For 6 crystals of space group C2/m, the formation energy and density of states at the Fermi level were calculated with PBE+D3(BJ) using VASP, and the results are given in the table. The mean atomic mass listed in the table is obtained from the formula alone, not from the calculations.

```
crystal  mean atomic mass (u)  formation energy (eV/atom)  DOS at the Fermi level (states/eV per atom)
TiSeS                    53.0                      -1.264                                         0.21
PtSnSe4                 104.9                      -0.372                                         0.11
NbTe2                   116.0                      -0.466                                         0.43
In2Te3                  122.5                      -0.200                                         0.26
PtSnTe4                 137.4                      -0.246                                         0.42
Bi7Br3                  170.3                      -0.188                                         0.51
```

The density of states at the Fermi level is highest for Bi7Br3 (0.51 states/eV per atom) and lowest for PtSnSe4 (0.11 states/eV per atom). Crystals with a higher mean atomic mass tend to have a higher density of states at the Fermi level as well. The tendency does not hold for PtSnSe4 and TiSeS. With a mean atomic mass of 104.9 u, PtSnSe4 exceeds TiSeS (53.0 u), but its density of states at the Fermi level, 0.11 states/eV per atom, is lower than that of TiSeS, 0.21 states/eV per atom.